## Tabulated maximum atomic spin moment and formation energy for crystals of three elements

In the table that follows, 9 crystals of three elements are listed together with their maximum atomic spin moment and formation energy, as calculated with PBE in VASP.

```
crystal,max. spin moment of an atom (μB),formation energy (eV/atom)
V3Re2C (P4_132),0.00,-0.186
TaVNi (Amm2),0.00,-0.218
Ta2V3Si (P6_3/mmc),0.00,-0.340
Na3Co4Ge4 (I-43m),0.00,-0.153
MnW4Si (P4/mcc),0.71,-0.020
FeCoB2 (Pmma),0.96,-0.366
Y3Mn8C6 (Fmmm),1.64,-0.170
FeCoP (Pnma),1.79,-0.564
Fe7Co6Ni (P2/m),2.79,-0.040
```

No clear relation between the formation energy and the maximum atomic spin moment can be discerned in this table. Of the crystals listed, 3 contain iron. Their mean maximum atomic spin moment is 1.85 μB, against 0.39 μB for the others.